I ran PBE+D3(BJ) calculations in VASP for 9 crystals of the CsCl type. The table gives the resulting lattice parameter a and minimum direct gap for each of them.

```
crystal,a (Å),minimum direct gap (eV)
CsI,4.57,4.0
CsBr,4.31,4.5
CsAu,4.25,1.5
CsCl,4.13,5.2
RbBr,4.11,4.3
RbAu,4.07,1.6
KBr,3.95,4.4
CsH,3.79,2.7
CsF,3.66,6.1
```

Minimum direct gap does not follow lattice parameter a here in any way I can make out.